For 7 crystals of space group Pm we have calculated the band gaps with revPBE, using Quantum ESPRESSO 7.5, and the results are collected in the following table. Before these calculations were made, the structures were relaxed with r2SCAN, a different method. Unlike the other columns, the mean atomic mass is not calculated but follows from the formula alone.

<table>
<tr><th>crystal</th><th>band gap (eV)</th><th>mean atomic mass (u)</th></tr>
<tr><td>TaSiC2</td><td>0.000</td><td>58.26</td></tr>
<tr><td>Hf2V2Si3Ge</td><td>0.000</td><td>76.97</td></tr>
<tr><td>Ta2NbVO10</td><td>1.465</td><td>47.55</td></tr>
<tr><td>YIn3O6</td><td>1.586</td><td>52.94</td></tr>
<tr><td>YInO3</td><td>2.132</td><td>50.34</td></tr>
<tr><td>Y7InO12</td><td>3.081</td><td>46.46</td></tr>
<tr><td>Na2AsPH8O10</td><td>4.700</td><td>14.54</td></tr>
</table>

The band gap tends to run against the mean atomic mass. Crystals whose mean atomic mass is higher mostly show a smaller band gap, though not in every case. One departure from the rule is found in YIn3O6, whose mean atomic mass of 52.94 u is higher than the 47.55 u of Ta2NbVO10, while its band gap of 1.586 eV is larger than the 1.465 eV of Ta2NbVO10.